Computed maximum atomic spin moments for crystals that contain vanadium

The table below lists the maximum atomic spin moments of 11 crystals that contain vanadium, as calculated with LDA in FLEUR. Prior to these calculations, the crystal structures had been relaxed with r2SCAN. It should be stated that the mean atomic mass follows from the formula alone and is not a calculated quantity.

```
crystal                   mean atomic mass (u)  max. spin moment of an atom (μB)
VO2 (rutile)                             27.65                             0.793
Zr3VRuMoSi3 (Pm)                         67.32                             0.000
V2AlB2 (Cmmm)                            30.10                             0.011
MgVN2 (P6_3/mmc)                         25.82                             0.298
V3Ge (P6_3/mmc)                          56.36                             0.000
SrVO3 (cubic perovskite)                 37.31                             0.036
TiVO4 (I-4m2)                            27.13                             0.712
VClF3 (cubic perovskite)                 28.68                             1.535
V3Si (P6_3/mmc)                          45.23                             0.000
ZrHfNbVO8 (I-4)                          45.13                             1.561
V3Cu (Pm-3n)                             54.09                             0.000
```

The table shows a tendency for the maximum atomic spin moment to decrease as the mean atomic mass increases, though not without exceptions. The comparison of ZrHfNbVO8 with MgVN2 runs against this tendency. Although the mean atomic mass of ZrHfNbVO8 is higher, at 45.13 u compared with 25.82 u, its maximum atomic spin moment of 1.561 μB is larger than the 0.298 μB of MgVN2. V3Si and ZrHfNbVO8 show that a similar mean atomic mass need not imply a similar maximum atomic spin moment: their mean atomic masses are 45.23 u and 45.13 u, their maximum atomic spin moments 0.000 μB and 1.561 μB.